With the unnamed code, the substitution energy and change in volume per atom were computed at the r2SCAN level for 9 copper-doped crystals, which are collected in the following table.

| crystal | crystal structure | defect | substitution energy (eV) | change in volume (%) |
|---|---|---|---|---|
| Mg2ZnAg | Heusler | Cu-doped, cell of 32 atoms | 0.3 | −1.103 |
| MgZnSe2 | P3m1 | Cu-doped, cell of 36 atoms | 2.0 | −0.437 |
| CdTe | wurtzite | Cu-doped, cell of 36 atoms | 1.5 | −1.941 |
| GaN | zinc blende | Cu-doped, cell of 32 atoms | 4.3 | 0.025 |
| GaNi | CsCl type | Cu-doped, cell of 32 atoms | 0.7 | 0.566 |
| ThNi | Pnma | Cu-doped, cell of 32 atoms | 0.5 | 0.126 |
| AlRu | CsCl type | Cu-doped, cell of 32 atoms | 2.4 | −0.317 |
| Co3NiSi4 | R3 | Cu-doped, cell of 32 atoms | 1.5 | 0.641 |
| Ti2PdPt9 | P4/mmm | Cu-doped, cell of 24 atoms | 0.4 | −0.795 |

The substitution energy ranges from 0.3 eV for Cu-doped Mg2ZnAg to 4.3 eV for Cu-doped GaN. From these values, no systematic dependence of the substitution energy on the change in volume per atom can be identified. The defect energies are calculated for neutral defects, with atoms exchanged with the pure elements.